**The maximum gap near the Fermi level, defect formation energy and maximum shift of a host atom of point defects in crystals that contain selenium**

Using rev-vdW-DF2 in VASP, I worked out the maximum gap near the Fermi level, defect formation energy and maximum shift of a host atom for 14 point defects in crystals that contain selenium, and these calculated values make up the table below.

```
crystal      crystal structure                                                                      defect  max. gap near the Fermi level (eV)  defect formation energy (eV)  max. shift of a host atom (Å)
GeSb2Te2Se2                R3m                        Te vacancy (next to 3 Ge and 3 Sb), cell of 27 atoms                                0.24                          1.52                          0.194
GaInSe2                   P3m1                           Ga-on-In antisite (site 3 of 3), cell of 36 atoms                                0.27                         -0.25                          0.169
Pb2SeS                  P4/nmm                                           Cu interstitial, cell of 33 atoms                                0.27                          1.20                          0.249
GeSb2Se4                   R3m                                         Sb-on-Ge antisite, cell of 28 atoms                                0.29                          0.28                          0.073
WMoTe3Se                  P3m1                            W-on-Te antisite (site 2 of 3), cell of 24 atoms                                0.30                          4.54                          0.181
Sn4SeS7                     Cm                                   S vacancy (site 3 of 7), cell of 23 atoms                                0.44                          1.63                          0.675
W2Mo2Se7S                   Pm                                  Se vacancy (site 4 of 7), cell of 23 atoms                                0.51                          3.02                          0.086
W4Se7S                    P3m1                                            S interstitial, cell of 37 atoms                                0.52                          1.29                          1.499
HfPtSe2S2                   Pm                  S-on-Se antisite (next to 1 Hf and 2 Pt), cell of 24 atoms                                0.55                         -0.33                          0.032
PtSnSe2S2                 P3m1                           Pt-on-Se antisite (site 1 of 2), cell of 24 atoms                                0.58                          1.08                          0.150
WMoSe4                   P-6m2                                  Se vacancy (next to 3 W), cell of 23 atoms                                0.58                          3.09                          0.100
WSe2                  P6_3/mmc      Se vacancy, −4.5% biaxial strain in the (0001) plane, cell of 23 atoms                                0.62                          2.12                          0.095
Mo2Se3S                   P3m1                                          Se-on-S antisite, cell of 24 atoms                                0.75                          0.48                          0.029
SiSe2                     Ibam  Se interstitial, +1.5% biaxial strain in the (100) plane, cell of 37 atoms                                1.39                          0.66                          0.906
```

Knowing the maximum shift of a host atom of a crystal in this table does not say much about its maximum gap near the Fermi level. The Se interstitial in SiSe2 comes out with the largest maximum gap near the Fermi level in the table, 1.39 eV, whilst the Te vacancy in GeSb2Te2Se2 has the smallest maximum gap near the Fermi level, 0.24 eV. Each defect is neutral, and its energy is calculated for atoms exchanged with the pure elements.